## Crystals of space group P-43m: calculated maximum zone-centre phonon frequency without LO shift and volume per atom

All values of maximum zone-centre phonon frequency without LO shift and volume per atom in the table refer to 7 crystals of space group P-43m and were computed with CP2K at the PBE+D3 level.

```
crystal   max. phonon at Γ, no LO shift (cm⁻¹)  volume per atom (Å³)
GaIn3P4                                    328                  24.6
Al4SbAs3                                   386                  24.8
Al3InP4                                    426                  21.8
GaIn3N4                                    586                  14.9
SiSn3C4                                    672                  14.7
Si3C5                                      898                   9.2
Cu4HN                                     1345                  10.8
```

In general, a higher maximum zone-centre phonon frequency without LO shift goes along with a smaller volume per atom in this set. This trend does not hold for every pair, however. Of Al4SbAs3 and GaIn3P4, Al4SbAs3 has the higher maximum zone-centre phonon frequency without LO shift (386 cm⁻¹ against 328 cm⁻¹), yet its volume per atom (24.8 Å³) is larger than that of GaIn3P4 (24.6 Å³). Of all entries, Al4SbAs3 shows the largest volume per atom, 24.8 Å³, and Si3C5 the smallest, 9.2 Å³. For the 3 crystals that contain indium, the mean volume per atom amounts to 20.4 Å³, whereas the other crystals have a mean of 14.9 Å³.